# Band gaps of crystals that contain chlorine

Below are 11 crystals that contain chlorine. The columns give their band gaps. These values come from TPSS calculations in Quantum ESPRESSO. Before these calculations, the structures had been relaxed with PBEsol. The mean atomic mass is not a calculated result. It follows from the formula.

| crystal | structure | mean atomic mass (u) | band gap (eV) |
|---|---|---|---|
| KYCd2Cl8 | Cm | 53.0 | 3.436 |
| MnCdAg2Cl6 | R3 | 59.6 | 1.911 |
| CsKCd2Cl6 | Fm-3m | 61.0 | 2.160 |
| LiCl | rock salt | 21.2 | 6.758 |
| KCdCl3 | cubic perovskite | 51.6 | 2.191 |
| Cs2TiBr3Cl3 | R3m | 73.3 | 1.847 |
| BaPCl | I4mm | 67.9 | 0.495 |
| CaPCl | I4mm | 35.5 | 0.279 |
| CsCl | rock salt | 84.2 | 5.566 |
| Rb5Br2Cl3 | Immm | 69.3 | 5.047 |
| BaClF | P4/nmm | 63.9 | 5.650 |

The largest band gap belongs to LiCl, with 6.758 eV. The smallest belongs to CaPCl, with 0.279 eV. The mean atomic mass does not follow the band gap in any clear way here.